The mean nearest-neighbour distances of 20 crystals that contain nickel appear in the table that follows. They come from calculations with rSCAN, carried out in GPAW. Unlike the other columns, the mean atomic mass needs no calculation beyond the formula itself.

| crystal | mean nearest-neighbour distance (Å) | mean atomic mass (u) |
|---|---|---|
| NiRuSi (half-Heusler) | 2.37 | 62.62 |
| TiNiSi (half-Heusler) | 2.40 | 44.88 |
| Ti3NiSi4 (Pmc2_1) | 2.42 | 39.33 |
| NiReAs (half-Heusler) | 2.43 | 106.61 |
| Al2Ni (P-3m1) | 2.46 | 37.55 |
| Co3Ni (I4/mmm) | 2.47 | 58.87 |
| ZrNiGe2 (Pmn2_1) | 2.47 | 73.79 |
| NiCu3 (I4/mmm) | 2.50 | 62.33 |
| CsLaNi4As4 (C2/m) | 2.52 | 80.63 |
| HfNiGe (half-Heusler) | 2.52 | 103.27 |
| NiReSb (half-Heusler) | 2.53 | 122.22 |
| TiNiSn (half-Heusler) | 2.55 | 75.09 |
| ScNi2 (cubic Laves) | 2.56 | 54.11 |
| NiPt (CsCl type) | 2.56 | 126.89 |
| NiRu (R-3m) | 2.56 | 79.88 |
| NiIr (P4/mmm) | 2.57 | 125.46 |
| ScNiBi (half-Heusler) | 2.69 | 104.21 |
| YNiSb (half-Heusler) | 2.74 | 89.79 |
| LuNiBi (half-Heusler) | 2.75 | 147.55 |
| YNiBi (half-Heusler) | 2.79 | 118.86 |

The largest mean nearest-neighbour distance in the table belongs to YNiBi, at 2.79 Å, and the smallest to NiRuSi, at 2.37 Å. Crystals with a larger mean nearest-neighbour distance tend, on the whole, to have a higher mean atomic mass as well.

Compare ScNi2 with NiReAs. The mean nearest-neighbour distance of ScNi2 is larger (2.56 Å against 2.43 Å), while its mean atomic mass is lower (54.11 u against 106.61 u). The mean nearest-neighbour distance hardly distinguishes Ti3NiSi4 (2.42 Å) from NiReAs (2.43 Å), yet their mean atomic masses differ markedly, at 39.33 u and 106.61 u.